The table below lists 13 crystals that contain nitrogen with their elastic constant C12, Poisson's ratio, elastic constant C11 and elastic constant C13, all calculated with r2SCAN+D3(BJ) in the unnamed code.

```
crystal             C12 (GPa)  Poisson's ratio  C11 (GPa)  C13 (GPa)
Ba6GaN5 (P6_3/mcm)         53            0.386      89.19      31.36
ScInN2 (P3m1)             130            0.346     234.44     111.93
ZnSiN2 (P-6m2)            224            0.342     303.77     149.66
ScGaN2 (P3m1)             124            0.332     270.69     123.80
YScGaN3 (P3m1)            146            0.310     360.30     100.03
MgGeN2 (P3m1)             102            0.273     276.30      70.21
GaN (wurtzite)            137            0.260     367.68      98.32
YScInN3 (P3m1)            114            0.251     369.16      97.39
YScAlN3 (P3m1)            139            0.248     383.46      96.93
AlN (wurtzite)            142            0.243     413.02     108.64
YSc2GaN4 (I4/mmm)          92            0.234     341.29     138.91
YSc2InN4 (I4/mmm)         104            0.228     352.73     123.82
TiNbCN (P4/mmm)           201            0.218     572.81     136.94
```

On the whole, the elastic constant C11 goes down as the Poisson's ratio goes up: where the Poisson's ratio is higher, the elastic constant C11 is mostly lower. For GaN against YSc2GaN4 it works the other way: the higher Poisson's ratio belongs to GaN (0.260 against 0.234), but the elastic constant C11 of GaN is higher (367.68 GPa against 341.29 GPa). Of all the crystals listed, Ba6GaN5 has the highest Poisson's ratio at 0.386, while TiNbCN has the lowest at 0.218.